Calculated lattice parameter a and density for crystals with the rock-salt structure that contain oxygen

Below are lattice parameter a and density for 13 crystals with the rock-salt structure that contain oxygen. They come from calculations with PET-OMat-S, carried out in UPET. The mean atomic mass is not a calculated result. It follows directly from the formula.

| crystal | a (Å) | mean atomic mass (u) | density (g/cm³) |
|---|---|---|---|
| BeO | 3.6620 | 12.51 | 3.4 |
| MgO | 4.2566 | 20.15 | 3.5 |
| CaO | 4.8399 | 28.04 | 3.3 |
| TiO | 4.2821 | 31.93 | 5.4 |
| MnO | 4.5146 | 35.47 | 5.1 |
| ZnO | 4.3406 | 40.69 | 6.6 |
| ZrO | 4.6039 | 53.61 | 7.3 |
| LaO | 5.1614 | 77.45 | 7.5 |
| CeO | 4.9739 | 78.06 | 8.4 |
| NdO | 5.0455 | 80.12 | 8.3 |
| EuO | 5.0815 | 83.98 | 8.5 |
| HgO | 4.9316 | 108.29 | 12.0 |
| PbO | 5.2610 | 111.60 | 10.2 |

The largest lattice parameter a in the table belongs to PbO (5.2610 Å), the smallest to BeO (3.6620 Å). Crystals with a higher mean atomic mass tend to have a larger lattice parameter a as well, though not in every case. The tendency does not hold for HgO and LaO. Although HgO has the higher mean atomic mass, 108.29 u compared with 77.45 u, its lattice parameter a of 4.9316 Å is smaller than the 5.1614 Å of LaO. For BeO 3.6620 Å, MgO 4.2566 Å, CaO 4.8399 Å, only one element changes, moving down a group, and the lattice parameter a rises throughout.